For 11 crystals of space group Pm-3m I calculated the mean nearest-neighbour distance, density and formation energy with PBEsol in Quantum ESPRESSO 7.5. The results are in the table that follows. Mean atomic masses are taken from the formulas, not from the calculations.

| crystal | mean atomic mass (u) | mean nearest-neighbour distance (Å) | density (g/cm³) | formation energy (eV/atom) |
|---|---|---|---|---|
| Hf3NbO8 | 63.03 | 2.17 | 9.97 | −3.272 |
| Hf3GeO8 | 61.34 | 2.14 | 9.87 | −2.896 |
| AlFe3B | 41.07 | 2.04 | 6.35 | −0.160 |
| V4C3N | 31.73 | 2.05 | 6.10 | −0.708 |
| Ti3CrN4 | 31.45 | 2.09 | 5.74 | −1.615 |
| Sn4SeS3 | 81.25 | 2.90 | 5.54 | −0.444 |
| Na4Li8Hg3Pb | 59.78 | 2.96 | 4.92 | −0.219 |
| Sr3PN | 61.57 | 2.71 | 4.08 | −0.869 |
| Li4IBr3 | 49.30 | 2.78 | 3.82 | −1.585 |
| Na4I3F | 61.46 | 3.09 | 3.45 | −1.550 |
| Na3LiCl4 | 27.21 | 2.75 | 2.17 | −1.831 |

Sorting the table by mean nearest-neighbour distance puts most crystals in roughly the reverse order by density, so a larger mean nearest-neighbour distance usually means a lower density. An example against the trend: Hf3NbO8 has a larger mean nearest-neighbour distance than V4C3N, 2.17 Å compared with 2.05 Å, and still a higher density, 9.97 g/cm³ compared with 6.10 g/cm³. Averaged over the 3 crystals that contain sodium, the density is 3.51 g/cm³, against 6.43 g/cm³ for the rest. Hf3NbO8 has the highest density in the table, at 9.97 g/cm³, and Na3LiCl4 the lowest density, at 2.17 g/cm³.